**Calculated substitution energy and maximum gap near the Fermi level of point defects in crystals that contain zinc**

I've put the substitution energy and maximum gap near the Fermi level of 9 point defects in crystals that contain zinc into the table below. The figures come from r2SCAN calculations run in VASP.

```json
[
  {"crystal": "MgZnGe2O6", "crystal structure": "R3", "defect": "H-doped, cell of 40 atoms", "substitution energy (eV)": 6.119, "max. gap near the Fermi level (eV)": 3.796},
  {"crystal": "Zn2PN3", "crystal structure": "Cmc2_1", "defect": "As-doped, cell of 36 atoms", "substitution energy (eV)": 2.903, "max. gap near the Fermi level (eV)": 2.919},
  {"crystal": "Zn2SiO4", "crystal structure": "I-42d", "defect": "In-doped, cell of 42 atoms", "substitution energy (eV)": 1.853, "max. gap near the Fermi level (eV)": 2.887},
  {"crystal": "Mg2Zn4Te3S3", "crystal structure": "Cm", "defect": "In-doped, cell of 36 atoms", "substitution energy (eV)": 1.718, "max. gap near the Fermi level (eV)": 1.239},
  {"crystal": "Zn3AlInO6", "crystal structure": "R3m", "defect": "Tl-doped, cell of 44 atoms", "substitution energy (eV)": 3.037, "max. gap near the Fermi level (eV)": 1.135},
  {"crystal": "ZnO", "crystal structure": "wurtzite", "defect": "P-doped, cell of 48 atoms", "substitution energy (eV)": 2.670, "max. gap near the Fermi level (eV)": 1.126},
  {"crystal": "ZnCu2GeS4", "crystal structure": "Pmn2_1", "defect": "P-doped, cell of 32 atoms", "substitution energy (eV)": 1.267, "max. gap near the Fermi level (eV)": 0.853},
  {"crystal": "ZnAg2GeTe4", "crystal structure": "I-4", "defect": "Si-doped, cell of 32 atoms", "substitution energy (eV)": -0.071, "max. gap near the Fermi level (eV)": 0.510},
  {"crystal": "ZnSnP2", "crystal structure": "I-42d", "defect": "W-doped, cell of 32 atoms", "substitution energy (eV)": 1.669, "max. gap near the Fermi level (eV)": 0.397}
]
```

There is a general tendency for the substitution energy to be higher where the maximum gap near the Fermi level is larger. Take In-doped Zn2SiO4 and Tl-doped Zn3AlInO6, which do not fit: the maximum gap near the Fermi level of In-doped Zn2SiO4 is larger (2.887 eV, against 1.135 eV for Tl-doped Zn3AlInO6), whilst its substitution energy is lower (1.853 eV, against 3.037 eV). The maximum gap near the Fermi level ranges from 0.397 eV for W-doped ZnSnP2 up to 3.796 eV for H-doped MgZnGe2O6.

The defects are all neutral, and their energies refer to atoms exchanged with the pure elements.